Here we compare 9 films that contain oxygen. For each one the table gives the electron affinity, ionisation energy and minimum direct gap. The values come from PBE calculations in VASP. We take the structures as relaxed with PBEsol.

```
crystal         crystal structure    film  electron affinity (eV)  ionisation energy (eV)  minimum direct gap (eV)
Mg2As2O7(110)                C2/m  10.2 Å                   4.163                     7.6                     3.52
TaNO(100)                    C2/m  18.7 Å                   4.582                     6.8                     2.32
V2O5(010)                    Pmmn   5.8 Å                   5.043                     6.6                     1.89
In2O3(0001)                  R-3c  14.5 Å                   5.023                     6.3                     1.30
Li2AlGaO4(010)               C2/m   5.7 Å                   3.061                     6.1                     3.07
Cu2O(111)                   Pn-3m   7.3 Å                   4.228                     4.8                     0.60
LaOF(11-20)                  R-3m   8.0 Å                   1.117                     4.8                     3.67
Mg2ZnO3(001)               I4/mmm  19.0 Å                   2.211                     4.4                     3.20
La2O3(11-20)                P-3m1   7.8 Å                   1.246                     3.9                     2.79
```

The electron affinity and the minimum direct gap tend to move in opposite directions. A larger electron affinity usually goes with a smaller minimum direct gap. La2O3(11-20) has an electron affinity of 1.246 eV and a minimum direct gap of 2.79 eV. Mg2As2O7(110) has a larger electron affinity, 4.163 eV. Its minimum direct gap, 3.52 eV, is nonetheless larger. This pair goes against the trend. Compare Mg2As2O7(110) with Cu2O(111). The electron affinity is almost equal (4.163 eV and 4.228 eV). The minimum direct gap is not (3.52 eV and 0.60 eV). The electron affinity ranges from 1.117 eV for LaOF(11-20) to 5.043 eV for V2O5(010).